The table below gives the effective hole mass, effective electron mass and band gap of 9 crystals of three elements, calculated with TASK in VASP 6.6.1. Each structure had first been relaxed with PBEsol.

\begin{tabular}{lrrrr}
\hline
crystal & structure & hole mass (mₑ) & electron mass (mₑ) & band gap (eV) \\
\hline
RbNbS3 & Amm2 & 0.611 & 0.369 & 0.471 \\
GaAuS2 & I-42d & 0.372 & 0.135 & 0.908 \\
B3AsP2 & Pmm2 & 0.225 & 0.285 & 1.363 \\
Tl3BiSe3 & R3m & 0.431 & 0.622 & 1.554 \\
CsNbS3 & Amm2 & 0.852 & 0.981 & 1.665 \\
LiAgS & half-Heusler & 0.391 & 0.205 & 1.771 \\
GaCuS2 & I-42d & 0.573 & 0.236 & 1.930 \\
KTlO & C2/m & 1.818 & 0.513 & 2.761 \\
NaGaS2 & I-42d & 0.825 & 0.567 & 4.620 \\
\hline
\end{tabular}

The values of effective electron mass span the interval between GaAuS2, with 0.135 mₑ, and CsNbS3, with 0.981 mₑ. Where the effective electron mass is larger, the effective hole mass is generally larger too. B3AsP2 is an exception: its effective electron mass is larger than that of LiAgS (0.285 mₑ against 0.205 mₑ), yet its effective hole mass is smaller (0.225 mₑ against 0.391 mₑ).